This table covers 7 crystals of space group P6_3/mmc. For each one it gives the minimum direct gap and bulk modulus. We calculated these with PBE+D3(BJ), using VASP.

| crystal | minimum direct gap (eV) | bulk modulus (GPa) |
|---|---|---|
| MoS2 | 1.7 | 62.73 |
| WS2 | 1.8 | 66.07 |
| InTe | 0.3 | 22.94 |
| CdSe | 0.4 | 53.20 |
| WSe2 | 1.6 | 57.68 |
| WO2 | 1.5 | 109.57 |
| InSe | 0.4 | 26.49 |

The bulk modulus and the minimum direct gap tend to rise together. A crystal with a higher bulk modulus usually has a larger minimum direct gap too. WO2 and MoS2 go against this trend. The bulk modulus of WO2 is higher (109.57 GPa against 62.73 GPa). But its minimum direct gap is smaller (1.5 eV against 1.7 eV). The minimum direct gap is largest for WS2, at 1.8 eV. It is smallest for InTe, at 0.3 eV.